All values in the following table come from WC calculations in SIESTA and give the maximum gap near the Fermi level and maximum atomic spin moment of 10 point defects in crystals that contain oxygen. The geometries were taken from an earlier relaxation with PBEsol.

| crystal | crystal structure | defect | max. gap near the Fermi level (eV) | max. spin moment of an atom (μB) |
|---|---|---|---|---|
| Li2AlFeO4 | Pmn2_1 | Li vacancy, cell of 31 atoms | 1.18 | 3.8 |
| Li2TaNbO6 | R3 | Nb vacancy, cell of 39 atoms | 2.04 | 1.0 |
| LiTaO3 | Cmcm | Mo-doped, cell of 30 atoms | 2.17 | 0.8 |
| Al3InO6 | Cm | 5.56% N | 2.49 | 0.5 |
| AlGa2InO6 | R3 | Ga vacancy (site 2 of 2), cell of 39 atoms | 2.44 | 0.4 |
| Ba2TiSnO6 | Amm2 | Sn vacancy, cell of 39 atoms | 2.49 | 0.3 |
| CaV2O6 | C2/m | W-doped, cell of 27 atoms | 2.82 | 0.3 |
| Mg3ZnO4 | R-3m | Mg vacancy (site 2 of 2), cell of 31 atoms | 3.34 | 0.2 |
| Ti2SnO6 | C2 | Sb-doped, cell of 36 atoms | 2.21 | 0.2 |
| YVO4 | I4_1/amd | Ti-doped, cell of 36 atoms | 2.86 | 0.2 |

Taken as a group, the 3 crystals that contain lithium have a mean maximum atomic spin moment of 1.9 μB, the others one of 0.3 μB. Crystals with a larger maximum gap near the Fermi level mostly have a smaller maximum atomic spin moment, although the trend is not strict. The tendency does not hold for Al3InO6 with 5.56% N and Sb-doped Ti2SnO6. Although the maximum gap near the Fermi level of Al3InO6 with 5.56% N is larger (2.49 eV against 2.21 eV), its maximum atomic spin moment is larger than that of Sb-doped Ti2SnO6 (0.5 μB against 0.2 μB).